For 13 crystals that contain tin, the densities of states near the Fermi level were calculated with LDA using Elk. The results are collected in the following table. The crystal structures used in these calculations had previously been relaxed with rev-vdW-DF2. Unlike the other columns, the mean atomic mass is derived from the formula alone and was not calculated.

```
crystal             mean atomic mass (u)  DOS within 0.2 eV of the Fermi level (states/eV per atom)
GeSn2C (P-6m2)                        81                                                      0.664
MoSnTe4 (P2/m)                       121                                                      0.657
MoSnTe4 (P3m1)                       121                                                      0.622
MoSnSe4 (P2/m)                        88                                                      0.553
MoSnS4 (P2/m)                         57                                                      0.392
Sn2Te2C (I4/mmm)                     101                                                      0.385
VPtSnSe6 (P3m1)                       93                                                      0.376
WSnTe4 (P-6m2)                       135                                                      0.371
WSnSe4 (P-6m2)                       103                                                      0.332
Cd3SnTe2Se2 (P4mm)                   109                                                      0.264
MoSnS4 (P-3m1)                        57                                                      0.234
MoSnS4 (P3m1)                         57                                                      0.224
SnTe (Pnma)                          123                                                      0.024
```

The density of states near the Fermi level ranges from 0.024 states/eV per atom for SnTe to 0.664 states/eV per atom for GeSn2C. For the crystals listed, the density of states near the Fermi level gives no reliable indication of the mean atomic mass. With a density of states near the Fermi level of 0.376 states/eV per atom, VPtSnSe6 is close to WSnTe4 (0.371 states/eV per atom). Their mean atomic masses, however, are clearly different: 93 u for VPtSnSe6 and 135 u for WSnTe4.